Using VASP at the r2SCAN level, we obtain the band gaps for 8 crystals of four elements. The table below summarizes them. We take the crystal structures from relaxations carried out beforehand with PBEsol. The calculations do not produce the mean atomic mass. We obtain it from the formula.

```
crystal              mean atomic mass (u)  band gap (eV)
Li3TaTe2Se2 (F-43m)                 76.86           2.36
NbV2WS8 (Imm2)                      52.93           0.00
Ba3Ti2SnO9 (Cmmm)                   51.36           2.66
TiCdSO2 (P4/mmm)                    44.87           0.00
Sr3LiSbO6 (R-3c)                    44.32           4.01
ZrPtSn3S7 (I4mm)                    72.24           0.00
Zr2TiGeO8 (C222)                    35.91           3.32
NbAlSi2O8 (I-4m2)                   25.34           3.66
```

A mean band gap of 0.00 eV characterizes the 3 crystals that contain sulfur, compared with 3.20 eV for the others. On the whole, the mean atomic mass falls as the band gap rises, although the trend admits exceptions. One exception concerns Li3TaTe2Se2 and NbV2WS8: Li3TaTe2Se2 has the larger band gap, 2.36 eV compared with 0.00 eV, but its mean atomic mass, 76.86 u, is higher than the 52.93 u of NbV2WS8.